**Band gap and volume per atom of crystals that contain boron**

For 7 crystals that contain boron we calculated the band gap and volume per atom with r2SCAN, running VASP 6.6.1, and the results are summarised below.

```
crystal,band gap (eV),volume per atom (Å³)
In2BSb2As (I-4m2),0.000,26.895
BaPt2B2 (I4/mmm),0.000,17.756
Ga2B2Sb3As (Pm),0.000,22.184
AlInB2N4 (Cm),1.355,10.072
Sc3In4BN8 (P3m1),0.657,14.143
GaBAs2 (Cm),0.497,18.040
GaInB2N4 (Pm),1.047,10.544
```

The largest volume per atom belongs to In2BSb2As (26.895 Å³), the smallest volume per atom to AlInB2N4 (10.072 Å³). In most cases a crystal with a larger volume per atom has a smaller band gap.

One exception is GaBAs2, whose volume per atom of 18.040 Å³ is larger than the 17.756 Å³ of BaPt2B2, whilst its band gap, 0.497 eV, is larger than 0.000 eV. The mean volume per atom is 11.586 Å³ for the 3 crystals that contain nitrogen and 21.219 Å³ for the others.